The table below lists the minimum direct gap, electron affinity and ionisation energy of 6 films that contain zinc, all calculated with PBE+D3(BJ) in GPAW. These runs used structures relaxed previously with LDA.

| crystal | crystal structure | film | minimum direct gap (eV) | electron affinity (eV) | ionisation energy (eV) |
|---|---|---|---|---|---|
| MgZn2TeS2(010) | – | 12 Å, Te at the surface | 1.27 | 3.24 | 4.51 |
| ZnSnP2(110) | I-42d | 7.9 Å | 1.13 | 4.47 | 5.12 |
| ZnCdHgS3(010) | Imm2 | 4.0 Å | 1.94 | 3.64 | 5.58 |
| MgZn2SeS2(010) | – | 12 Å, Se at the surface | 2.31 | 3.30 | 5.61 |
| ZnCdSe2(11-20) | R3m | 8.1 Å | 1.69 | 3.96 | 5.65 |
| MgZn2S3(010) | – | 12 Å, S at the surface | 2.74 | 3.25 | 5.99 |

Minimum direct gap runs from 1.13 eV for ZnSnP2(110) up to 2.74 eV for MgZn2S3(010). On the whole, crystals with a higher ionisation energy also have a larger minimum direct gap. The tendency is not without exceptions. It does not hold for ZnSnP2(110) against MgZn2TeS2(010): ionisation energy 5.12 eV against 4.51 eV, but minimum direct gap 1.13 eV against 1.27 eV, so the minimum direct gap of ZnSnP2(110) is smaller. Splitting the table, the 3 crystals that contain magnesium average 2.11 eV in minimum direct gap, and the rest average 1.59 eV.